# Results for crystals of space group R3m that contain oxygen: volume per atom and maximum zone-centre phonon frequency without LO shift

Calculated values of volume per atom and maximum zone-centre phonon frequency without LO shift follow for 14 crystals of space group R3m that contain oxygen. Method: SevenNet-l3i5+D3(BJ). Program: SevenNet. The mean atomic mass comes from the formula, not from the calculations.

```
crystal     volume per atom (Å³)  max. phonon at Γ, no LO shift (cm⁻¹)  mean atomic mass (u)
AlAsO3                    11.292                                760.59                 29.98
InGaZnO4                  11.943                                616.88                 44.85
ScZn3GaO6                 11.996                                703.94                 36.98
ZnAlTlO4                  12.025                                632.35                 51.53
ZnSnO3                    12.098                                526.01                 46.42
Sc2O3                     12.288                                609.66                 27.58
ZnGaTlO4                  12.573                                580.11                 57.64
RbLiTaNbO6                13.174                                903.06                 46.23
ScZnTlO4                  13.445                                581.71                 54.10
ZnInTlO4                  13.950                                550.27                 64.08
MgCd4O5                   15.798                                558.64                 55.39
MgHg4O5                   16.760                                535.82                 90.67
BaSrSO                    23.891                                316.30                 68.25
SeCO                      26.547                               2068.37                 35.66
```

SeCO has the highest maximum zone-centre phonon frequency without LO shift in the table, at 2068.37 cm⁻¹, and BaSrSO the lowest, at 316.30 cm⁻¹. On the whole, the mean atomic mass is lower where the maximum zone-centre phonon frequency without LO shift is higher. RbLiTaNbO6 goes against this. Its maximum zone-centre phonon frequency without LO shift is higher than that of Sc2O3 (903.06 cm⁻¹ against 609.66 cm⁻¹), yet its mean atomic mass is higher (46.23 u against 27.58 u). For ZnSnO3 and MgHg4O5 the maximum zone-centre phonon frequency without LO shift is nearly equal, 526.01 cm⁻¹ against 535.82 cm⁻¹, whilst the mean atomic mass is 46.42 u against 90.67 u. In the series ZnAlTlO4 632.35 cm⁻¹, ZnGaTlO4 580.11 cm⁻¹, ZnInTlO4 550.27 cm⁻¹, one element moves down a group and the maximum zone-centre phonon frequency without LO shift falls at each step.